## Point defects in crystals that contain silicon: gap between filled and empty levels and maximum atomic spin moment

For 8 point defects in crystals that contain silicon the calculated gap between filled and empty levels and maximum atomic spin moment are given below. The calculations used r2SCAN+D3(BJ)-ATM and were run in the unnamed code. Before these calculations, all structures were relaxed with PBEsol.

```
crystal       crystal structure                                      defect  gap between filled and empty levels (eV)  max. spin moment of an atom (μB)
Zn4SiSnO8                   I-4                  Li-doped, cell of 28 atoms                                      0.00                             0.103
TiSi2O6                      C2                  Ga-doped, cell of 36 atoms                                      0.00                             0.135
Li4Cd2SiGeO8                 Pm  Li vacancy (site 1 of 2), cell of 31 atoms                                      0.00                             0.188
Mg3ZnSi4N8                   P1            N interstitial, cell of 33 atoms                                      1.13                             0.199
ScInSi2O7                    C2                  Sb-doped, cell of 33 atoms                                      0.54                             0.226
ZrHfSi2O8                    Cm                  Nb-doped, cell of 36 atoms                                      1.04                             0.358
Si3Ge3N8                    P-6                Ge vacancy, cell of 41 atoms                                      0.62                             0.675
SiO2                       Ima2                Si vacancy, cell of 35 atoms                                      0.73                             0.766
```

Crystals with a larger gap between filled and empty levels tend to have a larger maximum atomic spin moment as well, though not in every case. For the N interstitial in Mg3ZnSi4N8 and the Ge vacancy in Si3Ge3N8 the order is different: the N interstitial in Mg3ZnSi4N8 has the larger gap between filled and empty levels (1.13 eV versus 0.62 eV), while its maximum atomic spin moment (0.199 μB) is smaller than that of the Ge vacancy in Si3Ge3N8 (0.675 μB).